What follows is a table of 17 crystals of two elements together with their formation energy and mean nearest-neighbour distance, each value calculated with PBE+D3(BJ) in VASP.

| crystal | structure | formation energy (eV/atom) | mean nearest-neighbour distance (Å) |
|---|---|---|---|
| GeO2 | P6_222 | -1.489 | 1.746 |
| BP | Fmm2 | 0.025 | 1.844 |
| SiC | zinc blende | -0.320 | 1.883 |
| MoN | zinc blende | -0.115 | 2.000 |
| ZrO2 | CdI2 type | -3.242 | 2.118 |
| CoP4 | Immm | -0.009 | 2.313 |
| GaCl3 | C2/m | -1.188 | 2.384 |
| CuCl2 | CdI2 type | -0.497 | 2.421 |
| Au4Si3 | R-3m | 0.123 | 2.462 |
| SbP | Aem2 | 0.215 | 2.466 |
| ZnS | rock salt | -0.618 | 2.518 |
| ZrCl3 | P6_3/mcm | -1.857 | 2.544 |
| NiTe2 | Pa-3 | -0.235 | 2.605 |
| Nb3Br8 | R-3m | -1.154 | 2.619 |
| CdCl2 | R-3m | -1.185 | 2.655 |
| Bi2S3 | R-3m | -0.469 | 2.777 |
| ZrTe2 | Cmce | -0.859 | 2.889 |

The formation energy gives little indication of the mean nearest-neighbour distance here, since the two do not follow each other in any clear way.